### Crystals of space group R3: calculated formation energy, elastic constant C12 and volume per atom

Below are 19 crystals of space group R3 with their formation energy, elastic constant C12 and volume per atom, as calculated using MACE 0.3.16 with MACE-MPA-0+D3(BJ).

| crystal | formation energy (eV/atom) | C12 (GPa) | volume per atom (Å³) |
|---|---|---|---|
| Zr3Si3N8 | −1.17 | 96.8 | 11.6 |
| SnSb2O6 | −1.46 | 61.0 | 15.0 |
| LaSc2RuO6 | −2.90 | 119.6 | 12.6 |
| MgZn5O6 | −1.79 | 120.0 | 12.1 |
| Y3GaO6 | −3.28 | 139.6 | 13.3 |
| Lu3GaO6 | −3.41 | 148.3 | 12.4 |
| Ti2AlCuO6 | −2.73 | 189.2 | 9.9 |
| Mg2SiSnO6 | −2.62 | 129.5 | 10.1 |
| Si3Ge3N8 | −0.64 | 145.1 | 10.5 |
| KLiTaNbO6 | −2.72 | 28.4 | 12.5 |
| HfCd2GeO6 | −2.18 | 143.8 | 11.6 |
| ScGa3O6 | −2.47 | 163.5 | 10.3 |
| ZrCdAu6S6 | −0.26 | 26.2 | 23.2 |
| NaLiTaNbS6 | −0.99 | 44.2 | 19.8 |
| MgTiCdSnO6 | −2.38 | 141.8 | 11.7 |
| Mg2SiGeO6 | −2.68 | 135.3 | 9.3 |
| ScAlGa2O6 | −2.77 | 165.6 | 9.9 |
| ZrPbBi2O6 | −1.98 | 117.7 | 16.0 |
| Ga2InBiO6 | −1.81 | 138.8 | 11.7 |

Of all entries, Ti2AlCuO6 has the highest elastic constant C12 at 189.2 GPa, while ZrCdAu6S6 has the lowest at 26.2 GPa. Crystals with a higher elastic constant C12 mostly have a smaller volume per atom, though not in every case. One exception: Y3GaO6 has the higher elastic constant C12 (139.6 GPa against 96.8 GPa for Zr3Si3N8), yet its volume per atom (13.3 Å³) is larger than that of Zr3Si3N8 (11.6 Å³). Likewise, Lu3GaO6 shows a higher elastic constant C12 than Mg2SiSnO6 (148.3 GPa vs. 129.5 GPa), while its volume per atom is larger (12.4 Å³ vs. 10.1 Å³). Averaged over the 15 crystals that contain oxygen, the elastic constant C12 is 129.5 GPa, against 78.1 GPa for the rest.